Listed are 6 crystals that contain manganese together with their net spin moments per atom. The numbers come from calculations with TASK, run in VASP. The crystal structures were relaxed beforehand with PBEsol, a different method from the one used for the values here. No calculation is behind the mean atomic mass. It is fixed by the composition given in the formula.

```
crystal,structure,mean atomic mass (u),net moment per atom (μB)
CsMnSb,P4/nmm,103.20,0.000
MnGaInTe4,I-4,107.13,0.714
MnAlGe,P4/nmm,51.52,0.989
MnAlCo2,Heusler,49.95,1.270
Mn3P4,Immm,41.24,1.288
Mn2AlCo,F-43m,48.95,2.000
```

Looking down the table, you will see that a smaller net spin moment per atom mostly comes with a higher mean atomic mass, although not in every case. MnGaInTe4 runs against this trend. Its mean atomic mass is higher than that of CsMnSb (107.13 u against 103.20 u), yet its net spin moment per atom is larger (0.714 μB against 0.000 μB). If you separate out the 3 crystals that contain aluminium, their mean net spin moment per atom comes to 1.420 μB. The remaining crystals have a mean of 0.667 μB. Of all entries, Mn2AlCo has the largest net spin moment per atom (2.000 μB) and CsMnSb has the smallest net spin moment per atom (0.000 μB).